Worked example: mean nearest-neighbour distance and Fermi velocity of crystals of space group C2/m

The mean nearest-neighbour distance and Fermi velocity of 6 crystals of space group C2/m appear in the table that follows. They come from calculations with PBE, carried out in SIESTA.

```
crystal  mean nearest-neighbour distance (Å)  mean Fermi velocity (×10⁵ m/s)
CoRhIr2                               2.6452                           3.810
Se                                    2.7258                           5.709
InAuS2                                2.6357                           4.721
CoAu2Rh                               2.7564                           2.707
CoPd2Rh                               2.6877                           2.942
MnFe3                                 2.4378                           2.728
```

No clear tendency links the mean nearest-neighbour distances to the Fermi velocities of these crystals. The mean nearest-neighbour distance is largest for CoAu2Rh (2.7564 Å) and smallest for MnFe3 (2.4378 Å).